Calculated substitution energy and distance to the site's neighbours of cobalt-doped crystals that contain ruthenium

The table below lists the substitution energy and distance to the site's neighbours of 10 cobalt-doped crystals that contain ruthenium, all calculated with r2SCAN in the unnamed plane-wave code.

```
crystal,crystal structure,defect,substitution energy (eV),mean distance to neighbours (Å)
Ti2Al2RhIrRu2,I4mm,"Co-doped, cell of 32 atoms",1.408,2.78
NbRu3,P4/mmm,"Co-doped, −1.6% biaxial strain in the (001) plane, cell of 32 atoms",0.206,2.68
MnRu2Sb,Heusler,"Co-doped, cell of 32 atoms",1.121,2.67
Ru,fcc,"Co-doped, cell of 27 atoms",0.583,2.66
TiRu,CsCl type,"Co-doped, cell of 32 atoms",1.242,2.64
NbAlRu2,Heusler,"Co-doped, cell of 32 atoms",1.283,2.64
Al4NiRu3,Im-3m,"Co-doped, cell of 32 atoms",0.606,2.53
Hf3Ru2,P6_3/m,"Co-doped, cell of 30 atoms",-0.011,2.24
RuB2,Pmmn,"Co-doped, cell of 48 atoms",1.090,2.12
Ba2LaRuO6,P-1,"Co-doped, cell of 40 atoms",2.001,1.88
```

Comparing the distance to the site's neighbours with the substitution energy, no clear trend emerges across these crystals. Co-doped NbRu3 and Co-doped MnRu2Sb have almost the same distance to the site's neighbours (2.68 Å and 2.67 Å) but a clearly different substitution energy: 0.206 eV against 1.121 eV. Defect energies are for neutral defects, with atoms exchanged with the pure elements.